**Crystals of three elements: calculated formation energy, volume per atom and band gap**

Calculations with r2SCAN+rVV10 in VASP were carried out for 18 crystals of three elements, and the resulting formation energy, volume per atom and band gap are collected below. The column of mean atomic mass is derived from the chemical formula alone.

| crystal | formation energy (eV/atom) | volume per atom (Å³) | band gap (eV) | mean atomic mass (u) |
|---|---|---|---|---|
| GeSn3O6 (R3) | -1.6429 | 15.99 | 2.86 | 52.5 |
| AlCuO2 (R-3m) | -2.3778 | 9.83 | 2.25 | 30.6 |
| Al4As3P (Pc) | -0.6348 | 22.11 | 1.71 | 45.5 |
| GaInP2 (P3m1) | -0.3799 | 22.73 | 1.04 | 61.6 |
| AlAuO2 (R-3m) | -2.1767 | 11.04 | 0.94 | 64.0 |
| Re2Se4Cl5 (P1) | -0.4506 | 27.20 | 0.78 | 78.7 |
| NbFeP (half-Heusler) | -0.6449 | 14.01 | 0.72 | 59.9 |
| GeSnO2 (Imma) | -1.3105 | 15.48 | 0.45 | 55.8 |
| Ti3TaSi4 (Pmmm) | -0.4715 | 14.69 | 0.00 | 54.6 |
| NbRuMo2 (P4/mmm) | 0.0643 | 15.67 | 0.00 | 96.5 |
| Ga2Sn2Te5 (P-3m1) | -0.2254 | 29.15 | 0.00 | 112.8 |
| Nb2TeS3 (P3m1) | -1.0666 | 21.35 | 0.00 | 68.3 |
| Na2LiPb (F-43m) | -0.2201 | 24.85 | 0.00 | 65.0 |
| BSbN2 (P-62m) | 0.3628 | 12.12 | 0.00 | 40.1 |
| Si3GeC4 (Pmm2) | 0.4768 | 11.35 | 0.00 | 25.6 |
| Mo3SnTe8 (P-6m2) | -0.1800 | 27.02 | 0.00 | 118.9 |
| Ge2TeSe (P4/mmm) | -0.0607 | 24.23 | 0.00 | 88.0 |
| TiTeSe (P-3m1) | -1.0675 | 24.99 | 0.00 | 84.8 |

Crystals with a larger volume per atom tend to have a higher mean atomic mass as well, though not without exceptions. An exception is seen for Al4As3P and AlAuO2: Al4As3P has the larger volume per atom of the two (22.11 Å³ against 11.04 Å³), yet its mean atomic mass is lower (45.5 u against 64.0 u). Nearly equal values of the volume per atom are found for GeSnO2 and NbRuMo2 (15.48 Å³, 15.67 Å³), but the mean atomic mass is clearly different (55.8 u against 96.5 u). Among the 5 crystals that contain tellurium, the volume per atom averages 25.35 Å³, against 16.70 Å³ among the others.